**Results for crystals that contain lithium: mean nearest-neighbour distance and formation energy**

Below, the mean nearest-neighbour distance and formation energy are listed for 7 crystals that contain lithium. These values were obtained from calculations with r2SCAN in VASP.

```
crystal      structure  mean nearest-neighbour distance (Å)  formation energy (eV/atom)
LiSiPb        P6_3/mmc                                 2.90                      0.1276
Na3LiI4          P-43m                                 2.89                     −1.5183
Li2NbSe2         P-4m2                                 2.57                     −0.7202
LiScTeS           Pmm2                                 2.52                     −1.5259
Li6TeC           P-6m2                                 2.23                     −0.2036
NaLi3Ta4O12        R32                                 2.00                     −2.9460
Li8GeSnO8         Amm2                                 1.88                     −2.1307
```

The mean nearest-neighbour distance and the formation energy broadly rise together: the crystals with a larger mean nearest-neighbour distance mostly have a higher formation energy. Against this tendency, Na3LiI4 has a larger mean nearest-neighbour distance than Li6TeC (2.89 Å against 2.23 Å) and still a lower formation energy (−1.5183 eV/atom against −0.2036 eV/atom). The highest formation energy in the table is found for LiSiPb (0.1276 eV/atom), and the lowest for NaLi3Ta4O12 (−2.9460 eV/atom).